Crystals of space group P3m1: elastic constant C12, volume per atom and elastic constant C44

We calculated the elastic constant C12, volume per atom and elastic constant C44 of 9 crystals of space group P3m1. The method was PET-MAD-S 1.6, and the program was UPET.

| crystal | C12 (GPa) | volume per atom (Å³) | C44 (GPa) |
|---|---|---|---|
| SiSn2C5 | 154.63 | 12.3 | 38.4 |
| Hf2VCN2 | 142.63 | 10.9 | 176.1 |
| CuAgRhIr | 124.40 | 14.3 | 54.1 |
| Ti2AlRu | 91.39 | 15.9 | 41.8 |
| ScAuSe2 | 56.61 | 26.1 | 7.8 |
| Zn2SeS | 50.06 | 21.1 | 27.6 |
| LiGaS2 | 38.45 | 20.0 | 13.7 |
| GaIn2As3 | 38.22 | 26.6 | 26.1 |
| GaIn2B3Sb6 | 29.62 | 24.7 | 27.3 |

The elastic constant C12 of SiSn2C5 is the highest in this set, at 154.63 GPa. At the other end, GaIn2B3Sb6 has an elastic constant C12 of 29.62 GPa. Volume per atom and elastic constant C12 tend to move in opposite directions. Where the volume per atom is larger, the elastic constant C12 is usually lower. An example against the trend is ScAuSe2. Its volume per atom of 26.1 Å³ exceeds the 20.0 Å³ of LiGaS2. Its elastic constant C12 of 56.61 GPa is nonetheless higher than that of LiGaS2, which is 38.45 GPa. The 3 crystals that contain gallium have a mean elastic constant C12 of 35.43 GPa. For the others, the mean is 103.29 GPa.